## Elastic constant C11 and volume per atom across crystals of space group R-3m that contain chlorine

For 8 crystals of space group R-3m that contain chlorine we calculated the elastic constant C11 and volume per atom with PET-OMat-S+D3(BJ) in UPET, and the results are gathered in the table below.

| crystal | C11 (GPa) | volume per atom (Å³) |
|---|---|---|
| Zn3CdCl8 | 69 | 22.3 |
| Cs2BrCl | 20 | 45.2 |
| LiInCl4 | 37 | 22.4 |
| MgCl2 | 72 | 22.0 |
| InAgCl4 | 29 | 23.5 |
| Li2HCl | 78 | 12.3 |
| Cs4MnAs2Cl12 | 30 | 29.4 |
| InAuCl4 | 19 | 25.1 |

Sorting the table by elastic constant C11 shows the volume per atom mostly falling, so crystals with a higher elastic constant C11 usually have a smaller volume per atom. One exception to this is Cs2BrCl, which has a higher elastic constant C11 than InAuCl4 (20 GPa against 19 GPa), yet its volume per atom of 45.2 Å³ is larger than the 25.1 Å³ of InAuCl4. Li2HCl shows the highest elastic constant C11 in this set, 78 GPa, and InAuCl4 the lowest, 19 GPa. Averaged over the 3 crystals that contain indium, the elastic constant C11 is 28 GPa, compared with 54 GPa for the rest.